**Calculated density, formation energy and lattice parameter a of crystals of space group P4/nmm that contain antimony**

We calculate the density, formation energy and lattice parameter a of 16 crystals of space group P4/nmm that contain antimony. We use MACE-MPA-0 and run the calculations in MACE 0.3.16. The table below shows the results.

| crystal | density (g/cm³) | formation energy (eV/atom) | a (Å) |
|---|---|---|---|
| LaCuSbO | 6.90 | −1.766 | 4.1604 |
| LaPd2Sb2 | 8.50 | −0.898 | 4.7002 |
| YScSb | 5.47 | −0.881 | 4.3497 |
| LaPdBiSb | 8.85 | −0.865 | 4.6054 |
| LaAuSb2 | 9.02 | −0.782 | 4.5231 |
| ThSb2 | 8.85 | −0.779 | 4.4103 |
| LaAgSb2 | 7.50 | −0.757 | 4.4559 |
| LaMgBiSb | 7.00 | −0.716 | 4.5670 |
| CeAuSb2 | 9.64 | −0.707 | 4.4569 |
| YAuSb2 | 9.05 | −0.649 | 4.4202 |
| ZrGeSb | 7.55 | −0.613 | 3.8174 |
| PaSb2 | 9.62 | −0.534 | 4.3353 |
| NaMgSb | 3.38 | −0.512 | 4.6606 |
| SrCu2Sb2 | 6.62 | −0.443 | 4.6443 |
| MgAgSb | 6.18 | −0.143 | 4.4633 |
| CrSbN | 6.60 | 0.485 | 3.3319 |

LaCuSbO shows the lowest formation energy, −1.766 eV/atom. CrSbN shows the highest, 0.485 eV/atom. Compare the density with the formation energy. No clear trend links them in this set. LaCuSbO and LaMgBiSb match closely in density, at 6.90 g/cm³ and 7.00 g/cm³. In formation energy they differ clearly, with −1.766 eV/atom and −0.716 eV/atom. The mean formation energy is −0.964 eV/atom for the 6 crystals that contain lanthanum and −0.478 eV/atom for all others.

Not every crystal here is known to be makeable. These calculations do not settle that, and some crystals exist only on paper.